Values of defect formation energy and maximum shift of a host atom in sulfur interstitials

The table lists the defect formation energy and maximum shift of a host atom of 18 sulfur interstitials, calculated with MACE-MPA-0+D3(BJ) in MACE 0.3.16.

| crystal | crystal structure | defect | defect formation energy (eV) | max. shift of a host atom (Å) |
|---|---|---|---|---|
| InS | P-6m2 | S interstitial, cell of 33 atoms | 2.5 | 1.150 |
| Mo2Se3S | P-3m1 | S interstitial, cell of 37 atoms | 1.1 | 1.428 |
| BiSI | Pnma | S interstitial, cell of 25 atoms | 1.0 | 0.781 |
| ZnHgS2 | P3m1 | S interstitial, cell of 37 atoms | 1.0 | 1.110 |
| TiSnS4 | P3m1 | S interstitial, cell of 25 atoms | 0.6 | 1.072 |
| Hf2SeS3 | P3m1 | S interstitial, cell of 25 atoms | 1.2 | 1.028 |
| Ga2SeS | R3m | S interstitial, cell of 53 atoms | 0.6 | 1.023 |
| Sb4Te3S3 | P-1 | S interstitial, cell of 31 atoms | 1.5 | 0.286 |
| SnSeS | P6_3mc | S interstitial, +1.6% biaxial strain in the (0001) plane, cell of 25 atoms | 0.9 | 0.533 |
| Cu2ZnSnS4 | I-42m | S interstitial, cell of 33 atoms | 1.8 | 0.814 |
| CdHgS2 | P3m1 | S interstitial, cell of 37 atoms | 0.9 | 1.056 |
| MoS2 | P6_3/mmc | S interstitial, +0.75% biaxial strain in the (0001) plane, cell of 25 atoms | 3.5 | 0.798 |
| WSeS | P-6m2 | S interstitial, cell of 25 atoms | 1.2 | 1.512 |
| ZrHfSe2S2 | P3m1 | S interstitial, cell of 25 atoms | 0.9 | 1.036 |
| HfS2 | CdI2 type | S interstitial, −1% biaxial strain in the (0001) plane, cell of 28 atoms | 3.9 | 1.045 |
| SrMg2CS | P3m1 | S interstitial, cell of 31 atoms | −1.0 | 0.506 |
| Cd5Te2SeS2 | R3m | S interstitial, cell of 31 atoms | 0.8 | 1.168 |
| Al2SeS | P-6m2 | S interstitial, cell of 73 atoms | −1.2 | 0.732 |

No consistent trend connects the defect formation energy with the maximum shift of a host atom in this table. The defect formation energy ranges from −1.2 eV for the S interstitial in Al2SeS to 3.9 eV for the S interstitial in HfS2.